# A survey of crystals of two elements: computed bulk modulus and volume per atom

Gathered in the table are 12 crystals of two elements, together with their bulk modulus and volume per atom as calculated with SIESTA using PBE.

| crystal | structure | bulk modulus (GPa) | volume per atom (Å³) |
|---|---|---|---|
| Ba4Sr | I4/m | 18.1 | 55.496 |
| CsBi2 | cubic Laves | 29.7 | 40.082 |
| CsBr | CsCl type | 17.7 | 39.679 |
| CaLa | CsCl type | 26.7 | 39.056 |
| GaBi | zinc blende | 37.1 | 34.210 |
| YBi | rock salt | 56.8 | 31.653 |
| WS3 | ReO3 type | 95.5 | 25.743 |
| ZnSe | zinc blende | 61.3 | 24.313 |
| GeSe | rock salt | 60.3 | 23.610 |
| Si3C | P-4m2 | 120.9 | 15.103 |
| Cu3As | Cu3Au type | 121.6 | 13.350 |
| Ni5Si3 | Cmmm | 201.5 | 11.058 |

Ni5Si3 has the smallest volume per atom in the table, 11.058 Å³, whereas that of Ba4Sr, 55.496 Å³, is the largest. On the whole, the bulk modulus and the volume per atom move in opposite directions: where the bulk modulus is higher, the volume per atom is usually smaller. A counterexample is provided by WS3, whose bulk modulus is higher than that of GeSe (95.5 GPa against 60.3 GPa) while its volume per atom is larger (25.743 Å³ against 23.610 Å³).